### Maximum gap near the Fermi level and maximum atomic spin moment for a set of vanadium-doped crystals that contain oxygen

Below are the maximum gap near the Fermi level and maximum atomic spin moment of 8 vanadium-doped crystals that contain oxygen. The values come from PBEsol calculations done in VASP 6.6.1, not from measurement.

```
crystal    crystal structure                     defect  max. gap near the Fermi level (eV)  max. spin moment of an atom (μB)
AgMo2BiO8                I-4  V-doped, cell of 24 atoms                                 2.2                             0.227
K3Mo2IO7            P6_3/mmc  V-doped, cell of 26 atoms                                 3.0                             0.245
SrTiO3                  Amm2  V-doped, cell of 30 atoms                                 1.4                             0.602
Ti4Bi2O11               C2/m  V-doped, cell of 34 atoms                                 1.7                             0.757
Ba2ZrTiO6              Fm-3m  V-doped, cell of 40 atoms                                 1.9                             0.771
MgCdSn2O6                 R3  V-doped, cell of 40 atoms                                 1.9                             0.841
ZrHfTi2O8               Imm2  V-doped, cell of 36 atoms                                 1.6                             0.892
TiMnO3                   R-3  V-doped, cell of 40 atoms                                 0.5                             4.222
```

The maximum atomic spin moment ranges from 0.227 μB for V-doped AgMo2BiO8 to 4.222 μB for V-doped TiMnO3. In most cases, the crystal with the larger maximum atomic spin moment has the smaller maximum gap near the Fermi level. Compare V-doped MgCdSn2O6 and V-doped SrTiO3: V-doped MgCdSn2O6 has a larger maximum atomic spin moment, 0.841 μB against 0.602 μB, and still its maximum gap near the Fermi level of 1.9 eV is larger than the 1.4 eV of V-doped SrTiO3.